## Calculated values of Young's modulus, formation energy and Grüneisen parameter for crystals that contain barium

We calculated the Young's modulus, formation energy and Grüneisen parameter of 19 crystals that contain barium with PBEsol, running Quantum ESPRESSO 7.5, and the values are set out in the table below.

| crystal | Young's modulus (GPa) | formation energy (eV/atom) | Grüneisen parameter at 300 K |
|---|---|---|---|
| BaSrNbAlO6 (F-43m) | 270 | -3.081 | 1.68 |
| BaAlSiH (P3m1) | 99 | -0.480 | 1.15 |
| Ba3PbF8 (Pm-3m) | 66 | -3.501 | 2.11 |
| BaSi (Cmcm) | 49 | -0.490 | 1.00 |
| Ba5Se4S (Immm) | 59 | -2.070 | 1.42 |
| Ba2SrAl3Ge3H3 (R3) | 96 | -0.563 | 1.19 |
| Ba3PbO (Pm-3m) | 66 | -1.443 | 1.62 |
| BaSrF4 (P4/mmm) | 77 | -3.912 | 1.76 |
| BaLiAs (P-6m2) | 60 | -0.961 | 1.35 |
| BaB6 (Pm-3m) | 312 | -0.429 | 1.00 |
| BaNaP (P-62m) | 59 | -0.797 | 1.39 |
| Ba2CuIO2 (R-3m) | 39 | -2.016 | 1.09 |
| BaZrO3 (I4/mcm) | 214 | -3.394 | 1.77 |
| BaMoO4 (I4_1/a) | 67 | -2.608 | 1.21 |
| BaMg2SbAs (C2/m) | 73 | -0.855 | 1.26 |
| BaSr3 (Fm-3m) | 16 | 0.005 | 1.04 |
| BaS (rock salt) | 66 | -2.137 | 1.44 |
| Ba3Al3SiGe2H3 (R3) | 96 | -0.545 | 1.18 |
| BaSe (rock salt) | 58 | -2.057 | 1.47 |

Crystals that contain silicon, of which there were 3, had a mean Grüneisen parameter of 1.11, compared with 1.43 for all others. The formation energy and the Grüneisen parameter largely ran against each other: a higher formation energy usually came with a smaller Grüneisen parameter. This did not hold for Ba3PbO and BaMoO4. The formation energy of Ba3PbO was higher (-1.443 eV/atom against -2.608 eV/atom), while its Grüneisen parameter was larger (1.62 against 1.21).